Calculations with PBE0@PBE, carried out in GPAW, give the band gaps of the 17 crystals that contain phosphorus listed below. Structural relaxation had already been done with r2SCAN, and the calculations use those structures. No calculation is needed for the mean atomic mass, which is given by the formula.

| crystal | structure | band gap (eV) | mean atomic mass (u) |
|---|---|---|---|
| In6AsP5 | C222 | 1.633 | 76.56 |
| AlIn3As2P2 | Amm2 | 1.918 | 72.90 |
| AlIn2AsP2 | Imm2 | 2.362 | 65.58 |
| Ga3As2P | I-4m2 | 2.276 | 65.00 |
| Al2Ga2SbAs2P | Fmm2 | 2.103 | 62.00 |
| Ga6AsP5 | C222 | 2.788 | 54.01 |
| Zn3P2 | P4_2/nmc | 1.765 | 51.62 |
| AlInP2 | P-4m2 | 2.902 | 50.94 |
| AlGaInP3 | Cm | 2.857 | 50.74 |
| K4ZnAsP | R3m | 2.129 | 46.81 |
| B2SbP | R3m | 1.602 | 43.59 |
| Al2GaAsP2 | Cm | 2.835 | 43.43 |
| Al3GaP4 | Pm | 3.051 | 34.32 |
| KMgP | P4/nmm | 3.171 | 31.46 |
| MgSiP2 | I-42d | 2.623 | 28.58 |
| P3N5 | Imm2 | 4.900 | 20.37 |
| KPH2SO3 | Cm | 6.765 | 19.02 |

At one end of the range lies KPH2SO3, with a band gap of 6.765 eV. At the other lies B2SbP, with 1.602 eV. Where the band gap is larger, the mean atomic mass is mostly lower. AlIn2AsP2 and B2SbP run against this tendency: the band gap of AlIn2AsP2 is larger (2.362 eV against 1.602 eV), yet its mean atomic mass is higher (65.58 u against 43.59 u). Likewise, Ga6AsP5 has a larger band gap than K4ZnAsP (2.788 eV versus 2.129 eV), while its mean atomic mass is higher, with 54.01 u for Ga6AsP5 against 46.81 u for K4ZnAsP. The 3 crystals that contain potassium have a mean band gap of 4.022 eV, the others one of 2.544 eV.